For 6 oxygen interstitials, the maximum gap near the Fermi level, defect formation energy and maximum shift of a host atom were calculated with PBE using SIESTA. The results are tabulated below.

| crystal | crystal structure | defect | max. gap near the Fermi level (eV) | defect formation energy (eV) | max. shift of a host atom (Å) |
|---|---|---|---|---|---|
| AlIn3P4 | P-4m2 | O interstitial, cell of 33 atoms | 1.04 | -2.097 | 0.53 |
| PbS | rock salt | O interstitial, cell of 33 atoms | 0.46 | -0.209 | 0.55 |
| Zn2CdSeS2 | P3m1 | O interstitial, cell of 25 atoms | 0.84 | -0.168 | 0.66 |
| LiH2BrO | Cmcm | O interstitial, cell of 41 atoms | 2.52 | 0.540 | 0.53 |
| SiSn3O8 | Cmmm | O interstitial, cell of 25 atoms | 0.73 | 1.825 | 0.91 |
| MgAlInO4 | R3m | O interstitial, cell of 29 atoms | 1.91 | 1.843 | 0.84 |

- Crystals with a larger maximum shift of a host atom mostly had a higher defect formation energy as well.
- One case ran the other way: the O interstitial in PbS, with the larger maximum shift of a host atom (0.55 Å against 0.53 Å for the O interstitial in LiH2BrO), had a defect formation energy of -0.209 eV, lower than the 0.540 eV of the O interstitial in LiH2BrO.
- The 3 crystals that contain oxygen had a mean maximum shift of a host atom of 0.76 Å. The others had a mean of 0.58 Å.